The table lists change in volume per atom, substitution energy, distance to the site's neighbours and maximum gap near the Fermi level for 11 point defects in crystals that contain phosphorus, all calculated with PBEsol in VASP 6.6.1.

```
crystal	crystal structure	defect	change in volume (%)	substitution energy (eV)	mean distance to neighbours (Å)	max. gap near the Fermi level (eV)
Al4GaP5	R3m	C-doped, cell of 30 atoms	-3.42	2.5	2.002	1.267
AlInP2	R3m	Ge-doped, cell of 28 atoms	0.86	1.9	2.491	1.263
Al2AsP	Cm	Cd-doped, −3.6% biaxial strain in the (11-20) plane, cell of 36 atoms	0.95	1.8	2.513	0.592
AlInAsP	Pmm2	Sn-doped, cell of 32 atoms	2.10	1.7	2.641	0.758
Ga6AsP5	P3m1	Ge-doped, cell of 36 atoms	0.67	1.5	2.403	0.947
Ga2In5P7	Imm2	Pb-doped, cell of 28 atoms	1.70	1.5	2.690	0.304
LiCrPBr	P3m1	Te-doped, cell of 36 atoms	0.72	1.4	2.742	0.259
AlIn3As3P	P3m1	Cd-doped, cell of 32 atoms	-0.27	0.7	2.556	0.297
GaAlP2	P3m1	Se-doped, cell of 36 atoms	0.88	0.5	2.520	1.419
Ga3As2P	P3m1	S-doped, cell of 24 atoms	1.13	0.4	2.468	0.406
Al6P5N	P31m	O-doped, cell of 36 atoms	-2.00	-2.2	2.207	1.298
```

Of the crystals listed, Te-doped LiCrPBr had the largest distance to the site's neighbours, 2.742 Å, and C-doped Al4GaP5 the smallest distance to the site's neighbours, 2.002 Å. In most pairs of crystals, the one with the larger maximum gap near the Fermi level had the smaller distance to the site's neighbours. The comparison of Se-doped GaAlP2 with Ge-doped Ga6AsP5 ran the other way. With 1.419 eV against 0.947 eV, Se-doped GaAlP2 had the larger maximum gap near the Fermi level, yet its distance to the site's neighbours of 2.520 Å was larger than the 2.403 Å of Ge-doped Ga6AsP5. Crystals that contain indium, 4 in all, averaged 2.595 Å in distance to the site's neighbours, against 2.408 Å for the remaining ones. A similar maximum gap near the Fermi level (1.267 eV for C-doped Al4GaP5, 1.263 eV for Ge-doped AlInP2) did not mean a similar distance to the site's neighbours, which came out as 2.002 Å and 2.491 Å.

All defects were treated as neutral, with energies referred to atoms exchanged with the pure elements.